This table holds calculated volume per atom and density for 18 crystals of space group P-62m. The method was SevenNet-0, and the program was SevenNet.

```
crystal,volume per atom (Å³),density (g/cm³)
ThK2F6,16.54,4.73
ScCuSi,15.63,4.84
LaMgGa,25.56,5.04
TiNiSi,13.13,5.68
YMgTl,25.85,6.80
Zr3Cu4Si2,15.67,6.88
Zr6NiTe2,21.36,7.44
Mn2As,13.54,7.56
CrNiAs,13.48,7.62
CeCdPd,23.12,8.59
MgGaAu,18.06,8.92
Zr3Cu4Pb2,18.53,9.38
NiPdAs,14.11,9.42
TiWSi,15.27,9.42
LiHf5,21.03,11.84
ZrHfRe2Si2,16.12,11.99
Pt2Si,14.90,15.54
PtWGe,15.68,15.94
```

No clear link between density and volume per atom appears here. Density in g/cm³ is 1.6605 times the mean atomic mass in u divided by the volume per atom in Å³.